For 8 crystals that contain zinc, the mean nearest-neighbour distance, density and band gap were determined by calculation. The method was PBE and the code was VASP 6.6.1. Unlike the other columns, the mean atomic mass is determined by the formula and not by calculation.

| crystal | structure | mean nearest-neighbour distance (Å) | mean atomic mass (u) | density (g/cm³) | band gap (eV) |
|---|---|---|---|---|---|
| ZnGa2O4 | R3m | 1.97 | 38.4 | 5.7 | 1.15 |
| Mg3ZnO4 | Cm | 1.99 | 25.3 | 3.4 | 2.52 |
| ZnCo4NiS8 | F-43m | 2.24 | 44.0 | 4.8 | 0.00 |
| Zn4TeSeS2 | Cm | 2.41 | 66.5 | 4.8 | 0.90 |
| ZnCd3Se2S2 | Pmm2 | 2.51 | 78.1 | 4.9 | 0.77 |
| ZnCu3 | P-6m2 | 2.58 | 64.0 | 8.5 | 0.00 |
| LaZnGa | P-6m2 | 2.85 | 91.3 | 6.4 | 0.00 |
| LiGd2ZnIn2 | P-6m2 | 2.95 | 102.7 | 7.1 | 0.00 |

ZnGa2O4 and Mg3ZnO4 have nearly the same mean nearest-neighbour distance (1.97 Å and 1.99 Å) but clearly different values of the band gap (1.15 eV and 2.52 eV). A larger mean nearest-neighbour distance is, for the most part, accompanied by a smaller band gap. ZnCd3Se2S2 and ZnCo4NiS8 run counter to this tendency. The mean nearest-neighbour distance of ZnCd3Se2S2 (2.51 Å) exceeds that of ZnCo4NiS8 (2.24 Å), whereas the band gap of ZnCd3Se2S2 (0.77 eV) is larger than that of ZnCo4NiS8 (0.00 eV). It should be borne in mind that such calculations cannot show whether every crystal considered here can be made, and some are purely hypothetical.